For 17 point defects in crystals that contain germanium, change in volume per atom, density of states near the Fermi level and distance to the site's neighbours were computed at the PBEsol level with the unnamed code, as listed below.

| crystal | crystal structure | defect | change in volume (%) | DOS within 0.4 eV of the Fermi level (states/eV per atom) | mean distance to neighbours (Å) |
|---|---|---|---|---|---|
| ThGeSe | I4/mmm | Bi-doped, cell of 30 atoms | 1.345 | 0.25 | 3.0830 |
| Zr6Co4Si5Ge | Cm | 8.33% Sc | 0.001 | 0.75 | 3.0545 |
| TiNbGe2 | Amm2 | 25% Ag | 1.455 | 0.64 | 2.8766 |
| WSiGe | I4mm | 11.1% In | 2.305 | 0.24 | 2.7385 |
| MnAlGe | P4/nmm | 12.5% Sn | 2.182 | 0.54 | 2.7118 |
| Ti2Si3Ge | P2 | 25% Nb | 0.987 | 0.29 | 2.7074 |
| PdPt3Si3Ge | Pm | As-doped, cell of 32 atoms | 0.970 | 0.27 | 2.6972 |
| Zn3Pt3Ge2 | Pm | 8.33% Mg | 0.153 | 0.32 | 2.6934 |
| NiPdGe | P4/nmm | Sn-doped, cell of 24 atoms | 2.239 | 0.24 | 2.6004 |
| Si7Ge | R3 | In-doped, cell of 32 atoms | 1.069 | 0.16 | 2.5973 |
| NiPd2IrGe2 | P4/nmm | 12.5% In | 2.452 | 0.36 | 2.5945 |
| Ni6Pt2Si3Ge | Pm | As-doped, cell of 24 atoms | 3.323 | 0.35 | 2.5847 |
| Ni8Si7Ge | Cm | 6.25% Ag | 2.293 | 0.30 | 2.5773 |
| Ge | diamond | Cd-doped, cell of 32 atoms | 1.239 | 0.18 | 2.5524 |
| Si6GeC5 | Cm | Bi-doped, cell of 48 atoms | 1.298 | 0.08 | 2.4894 |
| Ti4Co7Ge6 | Im-3m | 8.33% Sb | 1.684 | 0.81 | 2.4684 |
| Co2NiPdGe4 | Pm | 12.5% Cu | 0.580 | 0.36 | 2.4431 |

Distance to the site's neighbours and change in volume per atom look unrelated across these entries. For the remaining entries the mean distance to the site's neighbours is 2.7225 Å, against 2.5600 Å for the 5 that contain nickel.